Table of mean nearest-neighbour distance and electron affinity for films with (010) faces

All entries in the table come from PBEsol calculations in Quantum ESPRESSO and give the mean nearest-neighbour distance and electron affinity of 9 films with (010) faces.

| crystal | crystal structure | film | mean nearest-neighbour distance (Å) | electron affinity (eV) |
|---|---|---|---|---|
| Y2Si2O7(010) | P2_1/c | 5.4 Å | 1.732 | 2.48 |
| NaLiAl2O4(010) | C2/m | 4.3 Å | 1.901 | 2.54 |
| Sc3AlN4(010) | C2/m | 6.2 Å | 1.982 | 2.57 |
| Mg2CdO3(010) | Immm | 4.4 Å | 2.150 | 3.33 |
| YIn2Cu3O6(010) | C2/m | 15.2 Å | 1.902 | 3.77 |
| Pb2TeS(010) | C2/m | 17.6 Å | 2.861 | 3.92 |
| AgPS3(010) | C2/m | 13.5 Å | 2.125 | 4.05 |
| AuBiO3(010) | Ama2 | 13.2 Å | 2.034 | 4.62 |
| PdSeS(010) | Pca2_1 | 11.4 Å | 2.276 | 5.12 |

Values of electron affinity range from 2.48 eV for Y2Si2O7(010) to 5.12 eV for PdSeS(010). In most cases, the larger the electron affinity, the larger the mean nearest-neighbour distance. The trend does not hold for AuBiO3(010) and Mg2CdO3(010), among others: AuBiO3(010) has the larger electron affinity of the two (4.62 eV against 3.33 eV) but a smaller mean nearest-neighbour distance (2.034 Å against 2.150 Å). The 3 crystals that contain sulfur have a mean electron affinity of 4.36 eV, the others one of 3.22 eV.